We calculated maximum gap near the Fermi level and defect formation energy for 12 hydrogen interstitials with r2SCAN, using VASP 6.6.1, and put the results in the table below.

| crystal | crystal structure | defect | max. gap near the Fermi level (eV) | defect formation energy (eV) |
|---|---|---|---|---|
| MgNb2S4 | Pnnm | H interstitial, cell of 29 atoms | 0.44 | 1.12 |
| Cu2AgAsS4 | I-42m | H interstitial, cell of 41 atoms | 0.48 | 0.92 |
| PtP2 | Pa-3 | H interstitial, cell of 25 atoms | 0.93 | 2.13 |
| Al3As2P | I-4m2 | H interstitial, cell of 31 atoms | 1.03 | 2.07 |
| NaYbS2 | R-3m | H interstitial, cell of 29 atoms | 1.17 | 2.19 |
| Al4In3As7 | R3m | H interstitial, cell of 43 atoms | 1.19 | 1.68 |
| MnS | R-3m | H interstitial, cell of 29 atoms | 1.41 | 2.04 |
| Mg2SeS | R3m | H interstitial, cell of 33 atoms | 1.45 | 2.11 |
| WO3 | Cmcm | H interstitial, cell of 33 atoms | 1.50 | 2.35 |
| AlN | wurtzite | H interstitial, cell of 37 atoms | 1.88 | 3.00 |
| Sr4SnO6 | R-3c | H interstitial, cell of 45 atoms | 3.64 | 2.10 |
| NaHF2 | I4/mcm | H interstitial, cell of 33 atoms | 7.77 | 5.27 |

The range of defect formation energy runs from 0.92 eV for the H interstitial in Cu2AgAsS4 up to 5.27 eV for the H interstitial in NaHF2. Roughly speaking, crystals with a larger maximum gap near the Fermi level tend to have a higher defect formation energy too.

One exception is the H interstitial in MnS against the H interstitial in PtP2: the H interstitial in MnS has the larger maximum gap near the Fermi level (1.41 eV versus 0.93 eV), but its defect formation energy is lower, 2.04 eV versus 2.13 eV. Of the crystals listed, 5 contain sulfur. Their defect formation energy averages 1.68 eV, against 2.66 eV for the remaining ones. These are neutral defects, and any atom added or removed is exchanged with its pure element.